The net spin moment per atom and degree of spin polarisation near the Fermi level shown for these 10 crystals that contain platinum come from PBEsol calculations run in Quantum ESPRESSO 7.5.

```
crystal            net moment per atom (μB)  degree of spin polarisation (%)
MnAlPt (P6_3/mmc)                      1.11                               36
Fe2Co2Pt (R3m)                         1.83                               70
FePt (Imm2)                            1.61                               42
CrPtTe2 (P-3m1)                        0.79                                5
MnNi3Pt2 (P4/mmm)                      1.00                               23
Fe4Co2NiPt (Cmmm)                      1.84                               62
Fe2Ni4PdPt (Pmmm)                      1.18                               60
Fe3Ni3Pt2 (Pmmm)                       1.41                               43
CoPtSi (Pm)                            0.24                               43
Co3Pd3Pt2 (P4mm)                       0.91                               41
```

The highest degree of spin polarisation near the Fermi level is found for Fe2Co2Pt and the lowest for CrPtTe2, with 70 % and 5 %. A larger net spin moment per atom mostly goes with a higher degree of spin polarisation near the Fermi level. Compared with CoPtSi, MnAlPt has the larger net spin moment per atom (1.11 μB against 0.24 μB) and still the lower degree of spin polarisation near the Fermi level (36 % against 43 %).